The minimum direct gaps of crystals that contain sulfur

In this table you will find 11 crystals that contain sulfur. I computed their minimum direct gaps with TASK, running GPAW. For the structures I relied on a prior relaxation with rev-vdW-DF2, a separate method from the one behind these numbers. The mean atomic mass is taken from the formula, so it is not a calculated result like the rest of the table.

```
crystal,minimum direct gap (eV),mean atomic mass (u)
Ge2SeS (R-3m),0.29,64.1
PbSnS2 (R-3m),0.65,97.5
Mo4Te7S (Pm),0.87,109.1
Ge2Sn2TeSeS2 (Pm),0.92,81.7
Sn4TeSeS2 (Pmm2),0.93,93.2
Sn2S3 (Pnma),1.09,66.7
GeBi2Sb2S7 (P3m1),1.14,79.9
Ge4TeSe2S (Pm),1.20,76.0
Ge2SbS2I3 (Cmcm),1.42,89.0
Ge8Se7S (Cm),1.51,72.9
PbSnS2 (Pmc2_1),2.00,97.5
```

If we sort the table by minimum direct gap, Ge2SeS comes at one end with 0.29 eV and PbSnS2 (Pmc2_1) at the other with 2.00 eV. A plot of minimum direct gap against mean atomic mass for these crystals would show no clear trend.